Density of states near the Fermi level and defect formation energy of carbon interstitials in crystals that contain boron

The following table summarizes the density of states near the Fermi level and defect formation energy of 13 carbon interstitials in crystals that contain boron, as calculated with VASP 6.6.1 at the r2SCAN level.

\begin{tabular}{lrrrr}
\hline
crystal & crystal structure & defect & DOS within 0.4 eV of the Fermi level (states/eV per atom) & defect formation energy (eV) \\
\hline
VB2 & P6/mmm & C interstitial, cell of 25 atoms & 0.34 & 6.13 \\
MoB2 & P6/mmm & C interstitial, cell of 25 atoms & 0.33 & 4.59 \\
Ta2BP & R-3m & C interstitial, cell of 29 atoms & 0.33 & 2.94 \\
NbB2 & P6/mmm & C interstitial, cell of 25 atoms & 0.28 & 6.42 \\
YSc3B8 & P6/mmm & C interstitial, cell of 25 atoms & 0.27 & 2.45 \\
RuB2 & Pmmn & C interstitial, cell of 25 atoms & 0.25 & 5.47 \\
TiNbB4 & P6/mmm & C interstitial, cell of 25 atoms & 0.23 & 6.07 \\
RuReB4 & P-6m2 & C interstitial, cell of 25 atoms & 0.22 & 5.45 \\
ScBC & P6\_3/mmc & C interstitial, cell of 25 atoms & 0.19 & 5.69 \\
Hf4BC3 & Pm-3m & C interstitial, cell of 33 atoms & 0.18 & 0.60 \\
TiB2 & P6/mmm & C interstitial, cell of 25 atoms & 0.17 & 6.31 \\
LuYB4C4 & P4/m & C interstitial, cell of 41 atoms & 0.15 & 3.16 \\
YB6 & Pm-3m & C interstitial, cell of 29 atoms & 0.10 & 3.38 \\
\hline
\end{tabular}

The highest density of states near the Fermi level in the table is found for the C interstitial in VB2 (0.34 states/eV per atom), and the lowest for the C interstitial in YB6 (0.10 states/eV per atom). No clear relation between the density of states near the Fermi level and the defect formation energy is apparent in this table.